Calculated volume per atom and band gap for crystals that contain oxygen

Calculations with PBE in VASP gave the volume per atom and band gap for 16 crystals that contain oxygen, which are tabulated below. PBE usually gives volumes slightly larger than measured, and therefore densities slightly too low.

| crystal | structure | volume per atom (Å³) | band gap (eV) |
|---|---|---|---|
| Cd2TeO | P3m1 | 25.410 | 0.000 |
| HfSiO4 | F222 | 18.933 | 4.811 |
| InCuO | P4_222 | 18.606 | 0.000 |
| Rb3NaO12 | I-42m | 18.577 | 0.000 |
| Gd8SeS3O8 | P-3m1 | 17.585 | 1.858 |
| CuAuO | Cmme | 15.669 | 0.159 |
| BaAl2B2O7 | R32 | 15.231 | 4.674 |
| HgO2 | Pa-3 | 14.736 | 0.000 |
| TiIrO4 | I-4m2 | 12.287 | 0.000 |
| ZrTi2GeO8 | P2 | 12.249 | 2.670 |
| HgSiO3 | C2/m | 12.193 | 0.404 |
| ZrTiO4 | Pnc2 | 11.661 | 3.111 |
| Zr3TiO8 | Amm2 | 11.255 | 2.724 |
| CoAgO2 | P6_3/mmc | 11.234 | 0.325 |
| Zr4H7O | P-43m | 9.630 | 0.000 |
| Mg3NiO4 | Pm-3m | 9.439 | 0.000 |

The largest volume per atom in the table was found for Cd2TeO, at 25.410 Å³, and the smallest for Mg3NiO4, at 9.439 Å³. No clear relation between the volume per atom and the band gap was found in this table. Grouping the crystals showed a mean volume per atom of 11.199 Å³ for the 4 that contain zirconium, against 15.825 Å³ for all others.